# Films that contain cadmium: mean nearest-neighbour distance, ionisation energy and surface energy

For 10 films that contain cadmium I ran PBE calculations in GPAW. The table shows the resulting mean nearest-neighbour distance, ionisation energy and surface energy.

```
crystal	crystal structure	film	mean nearest-neighbour distance (Å)	ionisation energy (eV)	surface energy (J/m²)
HgCdTe2(11-20)	P3m1	4.7 Å	2.771	5.40	0.11
CdBiS2Br(110)	C2/m	7.8 Å	2.590	6.19	0.22
CdPdO2(110)	Pmna	3.5 Å	2.017	5.47	0.79
BaCd2P2(11-20)	P-3m1	4.5 Å	2.693	3.99	0.53
CdSe(10-10)	wurtzite	7.6 Å	2.602	5.72	0.24
Cd2SnTe3(100)	I4/mmm	8.8 Å	2.903	4.78	0.19
Li4CdP2(11-20)	R-3m	4.4 Å	2.414	3.79	0.44
CdO(110)	zinc blende	7.3 Å	2.147	5.68	0.69
BaCd2As2(10-11)	P-3m1	7.1 Å	2.815	3.65	0.30
Cd4SeS3(010)	Cm	10.6 Å	2.532	5.96	0.29
```

- The mean nearest-neighbour distance and the surface energy run against each other fairly well: a larger mean nearest-neighbour distance mostly means a lower surface energy, with some exceptions.
- It doesn't hold for every pair. For BaCd2P2(11-20) I get a mean nearest-neighbour distance of 2.693 Å and a surface energy of 0.53 J/m², for Cd4SeS3(010) a mean nearest-neighbour distance of 2.532 Å and a surface energy of 0.29 J/m², so BaCd2P2(11-20) has the larger mean nearest-neighbour distance but its surface energy is higher.
- Of all the entries, Cd2SnTe3(100) comes out with the largest mean nearest-neighbour distance (2.903 Å), while the smallest mean nearest-neighbour distance belongs to CdPdO2(110) (2.017 Å).